We ran MACE-MPA-0+D3(BJ) calculations in MACE on 11 point defects in crystals that contain tungsten, and the table shows the resulting maximum shift of a host atom, defect formation energy and outward shift of the neighbours.

| crystal | crystal structure | defect | max. shift of a host atom (Å) | defect formation energy (eV) | mean outward shift of neighbours (Å) |
|---|---|---|---|---|---|
| WMoS4 | P-6m2 | W-on-Mo antisite, cell of 24 atoms | 0.01 | 0.1 | 0.0 |
| WMo3S8 | Pmm2 | W-on-Mo antisite (site 3 of 3), cell of 24 atoms | 0.02 | 0.1 | 0.0 |
| WMoTe2S2 | P3m1 | Te-on-S antisite (next to 3 Mo), cell of 24 atoms | 0.14 | 0.9 | 0.1 |
| WSi2 | P6_222 | W vacancy, cell of 26 atoms | 0.13 | 2.8 | -0.1 |
| W4TeSe7 | P3m1 | Se vacancy (site 2 of 7), cell of 35 atoms | 0.13 | 3.3 | -0.1 |
| W2SeS3 | P-6m2 | S vacancy (site 3 of 3), cell of 35 atoms | 0.10 | 3.4 | 0.1 |
| WMoSeS3 | P3m1 | S vacancy (site 2 of 6), cell of 35 atoms | 0.05 | 3.6 | 0.0 |
| WMoSe4 | Pmma | Se-on-Mo antisite, cell of 24 atoms | 0.17 | 4.0 | 0.1 |
| WMo3Se8 | Pmm2 | Se-on-Mo antisite (site 2 of 3), cell of 24 atoms | 0.16 | 4.0 | 0.1 |
| WMo3Se4S4 | P3m1 | Mo vacancy (site 1 of 3), cell of 35 atoms | 0.14 | 4.5 | -0.1 |
| WSe2 | P6_3/mmc | Se-on-W antisite, −1.2% biaxial strain in the (0001) plane, cell of 24 atoms | 0.22 | 4.7 | 0.1 |

The Se-on-W antisite in WSe2 shows the largest maximum shift of a host atom in this set, 0.22 Å, and the W-on-Mo antisite in WMoS4 the smallest, 0.01 Å. The defect formation energy and the maximum shift of a host atom broadly move together here, with a higher defect formation energy typically paired with a larger maximum shift of a host atom. The S vacancy in WMoSeS3 and the Te-on-S antisite in WMoTe2S2 break the pattern: the S vacancy in WMoSeS3 has the higher defect formation energy of the two (3.6 eV versus 0.9 eV), and still its maximum shift of a host atom (0.05 Å) is smaller than that of the Te-on-S antisite in WMoTe2S2 (0.14 Å). Averaged over the 6 crystals that contain sulfur, the maximum shift of a host atom is 0.08 Å, compared with 0.16 Å for the rest.

Each defect is neutral, and its energy is computed for atoms exchanged with the pure elements.